We calculated the elastic constant C13, lattice parameter c and mean nearest-neighbour distance of 6 crystals of space group P4/m that contain oxygen with PET-OMat-S, running the calculations in UPET 0.3.1. The table gathers the results. We cannot tell from these calculations whether all of the crystals can be made. Some of them exist only on paper.

```
crystal    C13 (GPa)  c (Å)  mean nearest-neighbour distance (Å)
Li2BiSbO6         32   4.07                                2.093
Li2TaNbO6         46   3.95                                2.069
Li2TaSbO6         51   3.94                                2.063
Li2TaAsO6         59   3.87                                1.968
Li2VSbO6          62   3.85                                1.991
Li2TaPO6          72   3.84                                1.886
```

If you list the crystals from lowest to highest lattice parameter c, you have also listed them from highest to lowest elastic constant C13, with no exception. The highest elastic constant C13 belongs to Li2TaPO6 (72 GPa), the lowest to Li2BiSbO6 (32 GPa). In Li2TaPO6 72 GPa, Li2TaAsO6 59 GPa, Li2TaSbO6 51 GPa, a single element is replaced by the next one down its group each time, and the elastic constant C13 goes down with each replacement.